Calculations with MACE-MPA-0+D3(BJ), run in MACE, provide the outward shift of the neighbours, defect formation energy and maximum shift of a host atom of the 10 point defects in crystals that contain barium in the table below.

```
crystal,crystal structure,defect,mean outward shift of neighbours (Å),defect formation energy (eV),max. shift of a host atom (Å)
Ba3Si6N4O9,P3,"O vacancy (site 1 of 3), cell of 43 atoms",-0.207,6.24,0.41
KBa3Ru2O9,P6_3/mmc,"O vacancy (6-fold site), cell of 29 atoms",-0.072,2.95,0.35
Ba2TiSnO6,Amm2,"O vacancy (next to 1 Sn and 1 Ti), cell of 29 atoms",0.000,4.19,0.26
BaTiSi3O9,P-6c2,"O vacancy (2-fold site), cell of 27 atoms",-0.218,6.23,0.25
Ba3HfTi2O9,Pmm2,"Hf-on-Ba antisite (site 2 of 2), cell of 30 atoms",-0.041,1.63,0.23
Ba2BiSbCl2O4,Amm2,"Bi-on-Ba antisite (site 2 of 2), cell of 30 atoms",-0.158,3.85,0.20
Ba2NbAlO6,P4/mmm,"O vacancy (next to 1 Al and 1 Nb), cell of 29 atoms",0.116,4.99,0.16
BaSnO3,cubic perovskite,"Ba vacancy, cell of 39 atoms",0.126,8.51,0.13
Ba2NbGaO6,P4/mmm,"Ba vacancy, cell of 29 atoms",0.054,8.35,0.11
BaSe,rock salt,"Se vacancy, cell of 31 atoms",0.079,0.08,0.08
```

As a rule, the outward shift of the neighbours is smaller where the maximum shift of a host atom is larger. Compare the O vacancy in Ba2TiSnO6 with the Bi-on-Ba antisite in Ba2BiSbCl2O4: the maximum shift of a host atom is 0.26 Å for the O vacancy in Ba2TiSnO6 and 0.20 Å for the Bi-on-Ba antisite in Ba2BiSbCl2O4, while the outward shift of the neighbours is 0.000 Å and -0.158 Å. So the crystal with the larger maximum shift of a host atom here has the larger outward shift of the neighbours. Of all entries, the Ba vacancy in BaSnO3 has the largest outward shift of the neighbours, at 0.126 Å, and the O vacancy in BaTiSi3O9 the smallest outward shift of the neighbours, at -0.218 Å.

Neutral defects are considered throughout, and the energies use the pure elements as the reservoir for exchanged atoms.